For 8 phosphorus-doped crystals that contain tellurium, the table gives the distance to the site's neighbours, substitution energy and change in volume per atom as SevenNet-l3i5+D3(BJ) calculations in SevenNet yield them.

| crystal | crystal structure | defect | mean distance to neighbours (Å) | substitution energy (eV) | change in volume (%) |
|---|---|---|---|---|---|
| WMoTe2S2 | P3m1 | P-doped, cell of 24 atoms | 2.42 | -0.4 | -2.1 |
| GaTe | P-6m2 | P-doped, cell of 32 atoms | 2.34 | 0.4 | -2.2 |
| Ga3InTeSe3 | P3m1 | P-doped, −0.75% biaxial strain in the (0001) plane, cell of 32 atoms | 2.31 | 0.4 | -1.6 |
| Zn2TeSe | P3m1 | P-doped, cell of 36 atoms | 2.31 | 0.6 | -1.9 |
| Cd2TeSe | P3m1 | P-doped, cell of 36 atoms | 2.51 | 1.0 | -1.5 |
| Ga4Te2SeS | P3m1 | P-doped, cell of 32 atoms | 2.37 | 1.2 | -0.2 |
| GaAgTe2 | I-42d | P-doped, cell of 32 atoms | 2.64 | 1.6 | 0.0 |
| Al4TeSeS2 | P3m1 | P-doped, cell of 32 atoms | 2.31 | 2.1 | 1.1 |

Of all entries, P-doped Al4TeSeS2 shows the highest substitution energy (2.1 eV), while P-doped WMoTe2S2 shows the lowest (-0.4 eV). On the whole, the change in volume per atom grows with the substitution energy: where the substitution energy is higher, the change in volume per atom is mostly larger too. One exception involves P-doped GaTe and P-doped WMoTe2S2. Although P-doped GaTe has the higher substitution energy, with 0.4 eV against -0.4 eV, its change in volume per atom of -2.2 % is smaller than that of P-doped WMoTe2S2, -2.1 %. The defects are neutral, and their energies refer to atoms exchanged with the pure elements.